**Crystals of space group C2: band gap, density and mean nearest-neighbour distance from calculation**

For 8 crystals of space group C2, the band gap, density and mean nearest-neighbour distance were calculated with PBE+D3(BJ) in the unnamed plane-wave code, and the table gathers the results.

```
crystal     band gap (eV)  density (g/cm³)  mean nearest-neighbour distance (Å)
P4S3O3                2.0             2.42                               1.8097
Ti3Br5ClF6            0.6             3.14                               2.1204
As4S3O3               2.1             3.66                               1.9678
MgTiP2Se6             0.0             4.48                               2.3286
Sb4S3O3               1.5             4.85                               2.1769
MgTiP2Te6             0.0             5.35                               2.5285
Bi4S3O3               0.6             7.84                               2.3728
Bi4Se3O3              0.3             8.21                               2.3916
```

Sorting the table by mean nearest-neighbour distance reveals a broad trend: crystals with a larger mean nearest-neighbour distance mostly have a higher density too. One pair that goes against it is Ti3Br5ClF6 and As4S3O3. Although Ti3Br5ClF6 has the larger mean nearest-neighbour distance, 2.1204 Å compared with 1.9678 Å, its density of 3.14 g/cm³ is lower than the 3.66 g/cm³ of As4S3O3. Of all the crystals listed, MgTiP2Te6 has the largest mean nearest-neighbour distance (2.5285 Å) and P4S3O3 the smallest mean nearest-neighbour distance (1.8097 Å).